**Surface energy and maximum atomic spin moment of films that contain cobalt**

The rows hold 10 films that contain cobalt. Their surface energy and maximum atomic spin moment are calculated values, obtained with PBEsol in VASP.

```
crystal,crystal structure,film,surface energy (J/m²),max. spin moment of an atom (μB)
Al6CoNiRu4(010),Cmmm,12.4 Å,2.475,0.00
TiTaAl3Co(010),Amm2,5.6 Å,2.041,0.24
HfCo(110),CsCl type,13.2 Å,1.871,0.65
CoRh(10-11),R-3m,6.7 Å,2.519,1.76
TaCo2Cu(11-20),P3m1,4.0 Å,2.142,1.85
Co3Ni2Ir(10-10),P-3m1,8.8 Å,2.567,1.86
Co6Ir(10-11),R-3,12.5 Å,2.897,1.95
Co2Pd(100),Immm,5.2 Å,2.322,1.98
FeCo(110),CsCl type,5.9 Å,2.651,2.80
MnFeCo2(010),Imm2,6.0 Å,2.653,3.30
```

No crystal in the table exceeds MnFeCo2(010) in maximum atomic spin moment, at 3.30 μB. None falls below Al6CoNiRu4(010), at 0.00 μB. Where the surface energy is higher, the maximum atomic spin moment is mostly larger too. Compare Al6CoNiRu4(010) with HfCo(110). The surface energy is 2.475 J/m² for Al6CoNiRu4(010) and 1.871 J/m² for HfCo(110). The maximum atomic spin moment is 0.00 μB and 0.65 μB. So Al6CoNiRu4(010) has the higher surface energy and yet the smaller maximum atomic spin moment.